## Crystals that contain oxygen, with effective hole mass and density

Given below are effective hole mass and density of 13 crystals that contain oxygen, as calculated with LAK using VASP.

| crystal | structure | hole mass (mₑ) | density (g/cm³) |
|---|---|---|---|
| ScBiO3 | P3m1 | 0.5 | 7.3 |
| HfTiSn2O6 | Amm2 | 0.6 | 6.7 |
| CaTi2PbO6 | Cmcm | 0.6 | 6.1 |
| ScNbPb2O6 | Amm2 | 0.7 | 7.4 |
| MgTi2O5 | Cmcm | 1.1 | 3.6 |
| BaSrHfTiO6 | F-43m | 1.3 | 6.7 |
| LuTaO4 | P-4m2 | 1.5 | 10.3 |
| HfSnO4 | P-42_1m | 1.7 | 8.0 |
| HfO2 | rutile | 2.0 | 9.2 |
| ZrHfO4 | P2_1/c | 2.0 | 7.2 |
| HfSi2SnO8 | I-4m2 | 2.2 | 6.2 |
| Li2WSnO6 | R3 | 2.6 | 6.5 |
| ZrHf2SiO8 | I-4m2 | 3.0 | 6.9 |

No consistent trend links the density to the effective hole mass across these crystals. A mean density of 5.8 g/cm³ is found for the 4 crystals that contain titanium, against 7.7 g/cm³ for the rest.